## Comparing crystals that contain oxygen by Young's modulus, Poisson's ratio and mean nearest-neighbour distance

Below you will find 8 crystals that contain oxygen. Their Young's modulus, Poisson's ratio and mean nearest-neighbour distance were calculated with SevenNet-l3i5+D3(BJ), and SevenNet 0.13.0 was the program used.

\begin{tabular}{lrrrr}
\hline
crystal & structure & Young's modulus (GPa) & Poisson's ratio & mean nearest-neighbour distance (Å) \\
\hline
ZnSn5O6 & Pm & 50.0 & 0.248 & 2.154 \\
ScInO3 & R-3 & 176.2 & 0.323 & 2.085 \\
TaBi2AsO8 & P2/c & 95.4 & 0.367 & 1.886 \\
ZnCdGe2O6 & R3 & 225.2 & 0.296 & 1.941 \\
Hf2SiSnO8 & Pc & 250.1 & 0.299 & 1.927 \\
YInH6O6 & P-6 & 23.5 & 0.434 & 1.169 \\
LaYI2O2 & Imma & 45.9 & 0.250 & 2.650 \\
Hf2GeSnO8 & Immm & 248.2 & 0.299 & 1.983 \\
\hline
\end{tabular}

As a general pattern, the mean nearest-neighbour distance tends to be smaller where the Poisson's ratio is higher. Some crystals may not follow it. Not every pair follows it. Compare ScInO3 and ZnCdGe2O6: the Poisson's ratio of ScInO3 is 0.323, that of ZnCdGe2O6 is 0.296, but for the mean nearest-neighbour distance we find 2.085 Å for ScInO3 and 1.941 Å for ZnCdGe2O6, so the mean nearest-neighbour distance of ScInO3 is larger. Looking down the column, LaYI2O2 has the largest mean nearest-neighbour distance in the table (2.650 Å), while YInH6O6 has the smallest (1.169 Å).